This table holds calculated minimum direct gap and density for 16 crystals of three elements. The method was optB88-vdW, and the program was SIESTA. The mean atomic masses are fixed by the formulas and were not calculated.

```
crystal,structure,mean atomic mass (u),minimum direct gap (eV),density (g/cm³)
KH2N,P4_2/ncm,14,2.585,1.851
KPbCl3,cubic perovskite,71,2.162,3.211
Ga4AsP3,Amm2,56,0.972,4.219
ZnSiN2,Pna2_1,30,3.835,4.780
InCuBr4,C2/m,83,0.363,4.949
NaBiS2,R-3m,74,1.560,5.009
YAgF4,R-3m,45,2.443,5.036
Cd6Se5S,R3,92,0.624,5.251
LaNbO4,C2/c,49,3.698,5.793
YNbO4,P-4m2,41,1.955,5.822
WMoS4,Cc,68,1.175,6.138
InAlN2,R-3m,42,1.896,6.433
Tl2ICl,Amm2,143,1.575,6.464
Zr3HfO8,Pmmm,48,3.271,7.189
PbTiO3,P4mm,61,2.208,7.799
WMoTe4,P-6m2,132,0.816,8.138
```

As a rule, though not in every case, the crystals with a higher mean atomic mass have a smaller minimum direct gap. The tendency fails for LaNbO4 and YNbO4: mean atomic mass 49 u against 41 u, minimum direct gap 3.698 eV against 1.955 eV. The crystal with the higher mean atomic mass, LaNbO4, has the larger minimum direct gap. The tendency likewise fails for KPbCl3 against Ga4AsP3: a higher mean atomic mass (71 u against 56 u) goes with a larger minimum direct gap (2.162 eV against 0.972 eV).